# Table of mean nearest-neighbour distance, formation energy and density for crystals of space group R-3m

Using MACE 0.3.16 and MACE-MPA-0, we calculated the mean nearest-neighbour distance, formation energy and density for 10 crystals of space group R-3m, and the table shows the results.

```
crystal     mean nearest-neighbour distance (Å)  formation energy (eV/atom)  density (g/cm³)
Mg2ScAl3O8                               1.9594                       -3.16              3.5
Ba3Nb2O8                                 2.0581                       -3.00              5.0
Sr2Ga2HgO6                               1.9705                       -1.82              5.4
Ni3Sn2S2                                 2.3470                       -0.38              6.9
Sn2TeSe                                  3.0778                       -0.37              6.1
Al2Ni3Cu3                                2.4400                       -0.29              7.3
Th2Co17                                  2.4500                       -0.10              9.9
GeSb2Te4                                 2.9984                       -0.03              6.4
Fe4Ni                                    2.4703                        0.04              8.0
GeSnN2                                   2.3198                        0.50              6.7
```

Of all the crystals here, Th2Co17 has the highest density (9.9 g/cm³) and Mg2ScAl3O8 the lowest (3.5 g/cm³). Here formation energy and density go hand in hand. Where the formation energy is higher, the density is usually higher too. Compare GeSnN2 with Th2Co17. GeSnN2 has a higher formation energy, 0.50 eV/atom against -0.10 eV/atom, and still its density, at 6.7 g/cm³, is lower than that of Th2Co17, at 9.9 g/cm³. The same thing happens with GeSb2Te4 and Ni3Sn2S2. With -0.03 eV/atom, GeSb2Te4 has the higher formation energy of the two (Ni3Sn2S2 has -0.38 eV/atom), and still its density is lower, at 6.4 g/cm³ against 6.9 g/cm³ for Ni3Sn2S2. Averaged over the 3 crystals that contain oxygen, the density is 4.6 g/cm³. Averaged over all the others, it is 7.3 g/cm³.